Table of formation energy, density, volume per atom and band gap for a set of crystals of space group I4/mcm

Calculations with WC in SIESTA 5.4.2 have now been completed for 8 crystals of space group I4/mcm, and the table presents the resulting formation energy, density, volume per atom and band gap.

```
crystal,formation energy (eV/atom),density (g/cm³),volume per atom (Å³),band gap (eV)
KInS2,-1.0154,3.629,24.942,2.116
RbInS2,-1.0217,4.085,26.869,2.125
InTlS2,-0.5630,6.341,25.095,0.698
AlPd3,-0.6599,9.934,14.470,0.000
InP,0.2067,5.855,20.675,0.000
CsInS2,-1.0510,4.409,29.361,2.098
PdSi2,-0.1793,6.029,14.928,0.000
InSe,-0.4633,6.019,26.730,0.000
```

Where the band gap is larger, the formation energy is usually lower. This does not hold for KInS2 and CsInS2. The band gap is 2.116 eV for KInS2 and 2.098 eV for CsInS2, while the formation energy is −1.0154 eV/atom and −1.0510 eV/atom, so the formation energy of KInS2 is higher.

As a rule, WC yields band gaps that are smaller than measured ones.